# Maximum atomic spin moment and band gap on the k-point mesh for a set of crystals that contain rubidium

Below are calculated maximum atomic spin moment and band gap on the k-point mesh for 9 crystals that contain rubidium. The calculations used PBE+U and ran in VASP. A gap below 0.1 eV counts as zero.

| crystal | structure | max. spin moment of an atom (μB) | gap on the k-point mesh (eV) |
|---|---|---|---|
| Rb2ZrMn3F12 | R-3m | 4.7 | 2.84 |
| RbMnHg3F9 | P-6c2 | 4.7 | 0.80 |
| RbK2Fe2F7 | I4/mmm | 3.8 | 3.53 |
| Rb2KFe2O4 | Cmcm | 3.7 | 0.68 |
| RbK2MnF7 | P4/mbm | 3.0 | 1.66 |
| Rb4CoCu3F12 | Amm2 | 2.8 | 0.00 |
| Rb2Co6O7 | Pnnm | 2.6 | 1.64 |
| RbBaNiO3 | Cmce | 2.0 | 1.92 |
| Rb2TaVO6 | C2/m | 0.0 | 2.03 |

RbK2Fe2F7 has the largest band gap on the k-point mesh in the table, at 3.53 eV. Rb4CoCu3F12 has the smallest, at 0.00 eV. The maximum atomic spin moment and the band gap on the k-point mesh show no clear link in this table.